Calculated shear modulus, elastic constant C12, Debye temperature and elastic constant C11 of crystals of three elements

This table gives calculated shear modulus, elastic constant C12, Debye temperature and elastic constant C11 for 17 crystals of three elements. The calculations used PBEsol and were run in the unnamed plane-wave code.

```
crystal   structure  shear modulus (GPa)  C12 (GPa)  elastic Debye temperature (K)  C11 (GPa)
Cd5HgTe6       P3m1                 13.7         34                            153      60.71
Cd6Se5S          R3                 15.3         45                            185      74.71
GaBSb2         P3m1                 39.0         47                            300     114.58
Ti4Al5Ag     P4/mmm                 61.0         53                            484     207.44
MgSiP2        I-42d                 31.8         54                            452     123.21
GaIrO4       I4_1md                 99.2         65                            515     453.91
Al2CuPt      P4/mmm                 49.3         86                            320     258.11
Ba3Y2O6      I4/mmm                 36.2         92                            320     132.38
Sc5InN6       P-3m1                143.5        108                            773     420.16
Al2CuPt        P3m1                 43.4        109                            302     182.75
ScHO2          Pa-3                 90.5        111                            796     320.35
Ru4Si3Ge         R3                105.2        153                            485     380.23
Co2AgW       P4/mmm                 61.5        154                            310     350.06
WSiAs        P4/nmm                 85.2        163                            383     241.52
SrB2C2       I4/mcm                 96.7        197                            732     384.10
NiAgRh2      I4/mmm                 75.7        197                            361     281.92
Ta5RuW4      P4/mmm                 97.7        199                            309     418.63
```

The highest shear modulus belongs to Sc5InN6 (143.5 GPa), the lowest shear modulus to Cd5HgTe6 (13.7 GPa). On the whole, the shear modulus and the elastic constant C11 rise together, though not in every case. Ru4Si3Ge and Ta5RuW4 are an exception. Ru4Si3Ge has a higher shear modulus than Ta5RuW4 (105.2 GPa and 97.7 GPa), but a lower elastic constant C11 (380.23 GPa and 418.63 GPa).